Here is what I got for 16 zinc vacancies in crystals that contain oxygen. The table lists their maximum shift of a host atom, defect formation energy, outward shift of the neighbours and maximum atomic spin moment, all calculated with PBEsol in VASP 6.6.1.

| crystal | crystal structure | defect | max. shift of a host atom (Å) | defect formation energy (eV) | mean outward shift of neighbours (Å) | max. spin moment of an atom (μB) |
|---|---|---|---|---|---|---|
| MgZn3O4 | I-42m | Zn vacancy (site 2 of 2), cell of 31 atoms | 0.3 | 5.7 | 0.276 | 0.32 |
| Mg2Zn3O5 | Imm2 | Zn vacancy (site 1 of 2), cell of 29 atoms | 0.2 | 6.1 | 0.238 | 0.28 |
| Zn3BeO4 | I-42m | Zn vacancy (site 1 of 2), cell of 31 atoms | 0.2 | 5.0 | 0.219 | 0.36 |
| MgZn4O5 | Cm | Zn vacancy (site 3 of 4), cell of 29 atoms | 0.2 | 5.7 | 0.208 | 0.23 |
| Mg2ZnCdO4 | P3m1 | Zn vacancy, cell of 31 atoms | 0.2 | 5.8 | 0.184 | 0.33 |
| InGaZnO4 | R3m | Zn vacancy, cell of 27 atoms | 0.2 | 6.1 | 0.157 | 0.39 |
| MgZnSn2O6 | R3 | Zn vacancy, cell of 39 atoms | 0.2 | 6.4 | 0.148 | 0.20 |
| ZnCdSnO4 | Imma | Zn vacancy, cell of 27 atoms | 0.2 | 5.5 | 0.138 | 0.29 |
| Mg3Zn2O5 | C2/m | Zn vacancy, cell of 29 atoms | 0.2 | 4.7 | 0.129 | 0.20 |
| ZnBe3O4 | I-42m | Zn vacancy, +0.5% biaxial strain in the (001) plane, cell of 31 atoms | 0.1 | 5.1 | 0.118 | 0.39 |
| ZnCdSn2O6 | R3 | Zn vacancy, cell of 39 atoms | 0.2 | 6.2 | 0.116 | 0.13 |
| Zn2Al3GaO8 | Cm | Zn vacancy (site 1 of 2), cell of 27 atoms | 0.1 | 5.8 | 0.095 | 0.41 |
| Zn2AlGa3O8 | R-3m | Zn vacancy, cell of 27 atoms | 0.1 | 6.5 | 0.085 | 0.42 |
| Mg3ZnO4 | R-3m | Zn vacancy, cell of 31 atoms | 0.1 | 5.4 | 0.078 | 0.20 |
| Mg4ZnO5 | R-3m | Zn vacancy, cell of 39 atoms | 0.1 | 5.5 | 0.076 | 0.20 |
| Zn2GeO4 | I-42d | Zn vacancy, cell of 27 atoms | 0.1 | 6.4 | 0.072 | 0.21 |

Of all the entries, the Zn vacancy in MgZn3O4 comes out with the largest outward shift of the neighbours (0.276 Å), while the smallest outward shift of the neighbours belongs to the Zn vacancy in Zn2GeO4 (0.072 Å). In general, the outward shift of the neighbours and the maximum shift of a host atom go up together here. Where the outward shift of the neighbours is larger, the maximum shift of a host atom tends to be larger too. One case that doesn't fit is the Zn vacancy in ZnBe3O4 compared with the Zn vacancy in ZnCdSn2O6. The outward shift of the neighbours of the Zn vacancy in ZnBe3O4 is 0.118 Å and that of the Zn vacancy in ZnCdSn2O6 is 0.116 Å, but the maximum shift of a host atom of the Zn vacancy in ZnBe3O4 (0.1 Å) is smaller than the 0.2 Å of the Zn vacancy in ZnCdSn2O6. I find almost equal outward shift of the neighbours values for the Zn vacancy in ZnBe3O4 and the Zn vacancy in ZnCdSn2O6, 0.118 Å and 0.116 Å, but a clear gap in the maximum shift of a host atom, 0.1 Å against 0.2 Å.

Each defect is neutral, and its energy assumes atoms are exchanged with the pure elements.